**Computed density and lattice parameter a for crystals with the rock-salt structure**

Listed here are the density and lattice parameter a of 8 crystals with the rock-salt structure. Each value was computed with r2SCAN+D3(BJ) in VASP.

```
crystal  density (g/cm³)  a (Å)
BaCu                4.74   6.55
ScCu                4.80   5.31
NdTe                6.90   6.39
NdN                 7.96   5.09
GaTl                9.15   5.84
InPd                9.28   5.41
BiC                11.15   5.09
PtB                14.99   4.50
```

Most pairs of crystals follow one pattern. The one with the higher density has the smaller lattice parameter a. Compare GaTl and ScCu. The density is higher for GaTl (9.15 g/cm³) than for ScCu (4.80 g/cm³). The lattice parameter a is larger for GaTl (5.84 Å) than for ScCu (5.31 Å). At 14.99 g/cm³, the density of PtB is the highest here. The density of BaCu, 4.74 g/cm³, is the lowest.